**Density of states near the Fermi level and lattice parameter a for a set of crystals of the WC type**

The table lists the density of states near the Fermi level and lattice parameter a of 14 crystals of the WC type, calculated with r2SCAN+rVV10 in VASP. The mean atomic mass in the table is determined by the composition alone and is not an output of the calculations.

```
crystal  DOS within 0.2 eV of the Fermi level (states/eV per atom)  a (Å)  mean atomic mass (u)
TaCo                                                          0.93   2.84                119.94
CoPd                                                          0.92   2.66                 82.68
NiMo                                                          0.91   2.66                 77.32
IrRu                                                          0.85   2.72                146.64
FeNi                                                          0.72   2.49                 57.27
WN                                                            0.48   2.85                 98.92
MoP                                                           0.37   3.23                 63.46
InAg                                                          0.27   3.18                111.34
TiSe                                                          0.19   3.41                 63.42
InN                                                           0.10   3.21                 64.41
ZrSe                                                          0.09   3.57                 85.10
NbN                                                           0.08   2.95                 53.46
HfSe                                                          0.07   3.50                128.73
TaN                                                           0.03   2.94                 97.48
```

- In general, the lattice parameter a is smaller where the density of states near the Fermi level is higher.
- An exception is TiSe: its density of states near the Fermi level is higher than that of TaN (0.19 states/eV per atom against 0.03 states/eV per atom), yet its lattice parameter a is larger (3.41 Å against 2.94 Å).
- TaCo and FeNi also depart from the trend. TaCo has the higher density of states near the Fermi level (0.93 states/eV per atom against 0.72 states/eV per atom) but the larger lattice parameter a (2.84 Å against 2.49 Å).
- In the series TiSe 3.41 Å, ZrSe 3.57 Å, HfSe 3.50 Å, one element is replaced by the next member down its group, and the lattice parameter a does not change monotonically.